**A table of birefringence, refractive index and minimum direct gap for crystals that contain silicon**

Below you will find 8 crystals that contain silicon, together with their birefringence, refractive index and minimum direct gap. These numbers were calculated using the unnamed code and r2SCAN. A separate method, PBEsol, was used to relax the crystal structures before these calculations were run. The mean atomic mass is included for comparison. It follows from the formula rather than from the calculations.

| crystal | structure | birefringence, extraordinary less ordinary index | long-wavelength refractive index | minimum direct gap (eV) | mean atomic mass (u) |
|---|---|---|---|---|---|
| SiC | wurtzite | 0.0660 | 2.6 | 4.479 | 20 |
| Hf3Si3N8 | P-6 | 0.0572 | 2.3 | 2.812 | 52 |
| Si3N4 | I-43d | 0.0000 | 2.1 | 4.889 | 20 |
| Si3N4 | P31c | -0.0125 | 2.0 | 5.368 | 20 |
| Si3Ge3N8 | P-6 | 0.0214 | 2.1 | 3.738 | 30 |
| SiC | zinc blende | 0.0000 | 2.6 | 5.057 | 20 |
| ZrSi2N4 | R3m | 0.2426 | 2.7 | 2.625 | 29 |
| Zr3Si3N8 | P-6 | 0.0741 | 2.3 | 2.547 | 34 |

As a rule, crystals with a higher birefringence have a smaller minimum direct gap, though there are exceptions. Not every pair follows this. The minimum direct gap of SiC (wurtzite) (4.479 eV) is larger than that of Hf3Si3N8 (2.812 eV), even though SiC (wurtzite) has a higher birefringence, 0.0660 against 0.0572. The birefringence ranges from -0.0125 for Si3N4 (P31c) up to 0.2426 for ZrSi2N4.